### Young's modulus and volume per atom in a set of crystals of space group Cm

This entry holds the Young's modulus and volume per atom of 15 crystals of space group Cm, as calculated with PET-OMAD-S in UPET 0.3.1.

| crystal | Young's modulus (GPa) | volume per atom (Å³) |
|---|---|---|
| Al8In2Sb5P5 | 76.02 | 25.24 |
| Cd4TeS3 | 42.36 | 26.90 |
| Mg4Te3Se | 31.40 | 31.39 |
| Mg4TeSe3 | 34.35 | 27.82 |
| In7Sb4As3 | 53.12 | 31.72 |
| Si4GeSn2C5 | 243.21 | 13.49 |
| Si2C | 216.79 | 13.28 |
| Si7GeC2 | 171.10 | 15.72 |
| Mg3Cd5Te8 | 31.28 | 33.90 |
| Cs3RbPd2C4 | 31.68 | 27.62 |
| W3Si5Ge | 389.20 | 13.63 |
| ScAl2In3N6 | 161.13 | 13.50 |
| Cu2HgSiTeSeS2 | 61.86 | 21.57 |
| AlIn2AsP2 | 80.98 | 24.47 |
| AlGa2In3As3P3 | 78.96 | 24.07 |

Of all entries, W3Si5Ge shows the highest Young's modulus (389.20 GPa) and Mg3Cd5Te8 the lowest (31.28 GPa). In most pairs of crystals, the one with the higher Young's modulus has the smaller volume per atom. Compare In7Sb4As3 and Cs3RbPd2C4: Young's modulus 53.12 GPa and 31.68 GPa, volume per atom 31.72 Å³ and 27.62 Å³. Here the crystal with the higher Young's modulus has the larger volume per atom, against the trend. Comparing W3Si5Ge with Si2C gives one more exception. The volume per atom of W3Si5Ge is larger than that of Si2C (13.63 Å³ and 13.28 Å³), even though W3Si5Ge has the higher Young's modulus (389.20 GPa and 216.79 GPa). The mean Young's modulus is 267.84 GPa for the 3 crystals that contain germanium and 74.99 GPa for the rest.